The surface energy, minimum direct gap, ionisation energy and electron affinity were calculated for 15 films that contain tin. The method is PBE. The program is VASP.

| crystal | crystal structure | film | surface energy (J/m²) | minimum direct gap (eV) | ionisation energy (eV) | electron affinity (eV) |
|---|---|---|---|---|---|---|
| SnS(110) | rock salt | 8.1 Å | 0.11 | 1.15 | 4.66 | 3.605 |
| SnSe2(110) | I-42d | 8.9 Å | 0.41 | 1.27 | 6.12 | 4.857 |
| GeSn4C3(11-20) | R3m | 3.8 Å | 0.72 | 0.64 | 4.80 | 4.188 |
| SrSnO3(100) | Pnma | 8.7 Å | 1.09 | 1.37 | 5.98 | 4.615 |
| ZnSnO3(10-11) | R-3 | 8.9 Å | 1.45 | 1.22 | 6.82 | 5.626 |
| Sn4PbSe5(100) | I4/mmm | 4.3 Å | 0.14 | 1.42 | 4.76 | 3.519 |
| Na4SnS4(001) | P-42_1c | 3.5 Å | 0.30 | 2.16 | 5.62 | 3.494 |
| CsRbSnBr6(110) | F-43m | 3.9 Å | 0.08 | 1.98 | 6.50 | 4.533 |
| GeSnO4(010) | P2_1/c | 4.7 Å | 0.86 | 1.94 | 8.16 | 6.218 |
| Zn2SnO4(010) | Pbam | 9.7 Å | 0.41 | 1.33 | 6.18 | 4.853 |
| SnSe(001) | rock salt | 9.1 Å | 0.21 | 0.39 | 4.20 | 3.852 |
| HfSnO4(100) | Cmmm | 6.8 Å | 0.75 | 1.70 | 7.68 | 5.992 |
| CdSn2O3(100) | C2/m | 4.6 Å | 0.59 | 1.00 | 4.38 | 3.406 |
| SnPb4SeS4(100) | I4mm | 8.5 Å | 0.20 | 1.27 | 4.61 | 3.376 |
| SnSiO4(100) | P-42_1m | 11.3 Å | 0.73 | 1.89 | 7.42 | 5.525 |

Crystals with a higher surface energy mostly have a larger electron affinity. CdSn2O3(100) is an exception. Its surface energy is higher than that of CsRbSnBr6(110) (0.59 J/m² against 0.08 J/m²). But its electron affinity is smaller: 3.406 eV against 4.533 eV.

The largest value of the surface energy is 1.45 J/m², for ZnSnO3(10-11). The smallest is 0.08 J/m², for CsRbSnBr6(110). The 7 crystals that contain oxygen have a mean surface energy of 0.84 J/m². The others have a mean of 0.27 J/m². GeSn4C3(11-20) and SnSiO4(100) have nearly the same surface energy, 0.72 J/m² and 0.73 J/m². Their electron affinity differs clearly: 4.188 eV against 5.525 eV.